Effective hole mass, lattice parameter a, minimum optical phonon frequency and maximum zone-centre phonon frequency without LO shift of crystals of space group P3m1, calculated values

The table lists the effective hole mass, lattice parameter a, minimum optical phonon frequency and maximum zone-centre phonon frequency without LO shift of 8 crystals of space group P3m1, calculated with optB88-vdW in CP2K.

```
crystal    hole mass (mₑ)  a (Å)  min. optical phonon at Γ (cm⁻¹)  max. phonon at Γ, no LO shift (cm⁻¹)
ZrPtS4               1.40   3.63                               25                                339.03
BaTiS3               0.97   4.38                               85                                396.55
BaZrS3               0.94   4.53                               83                                370.33
HfSiC2               0.88   3.32                              172                                764.43
ZnPbSe2              0.46   4.15                               46                                207.70
ZnPbTe2              0.36   4.43                               41                                188.81
Al3BAs2P2            0.28   3.81                               69                                656.81
Zn3HgSeS3            0.27   3.99                               28                                323.89
```

Across these crystals, the effective hole mass does not follow the maximum zone-centre phonon frequency without LO shift in any clear way. Of the crystals in the table, ZrPtS4 has the largest effective hole mass (1.40 mₑ) and Zn3HgSeS3 the smallest effective hole mass (0.27 mₑ). The 3 crystals that contain zinc have a mean effective hole mass of 0.36 mₑ, compared with 0.89 mₑ for the others.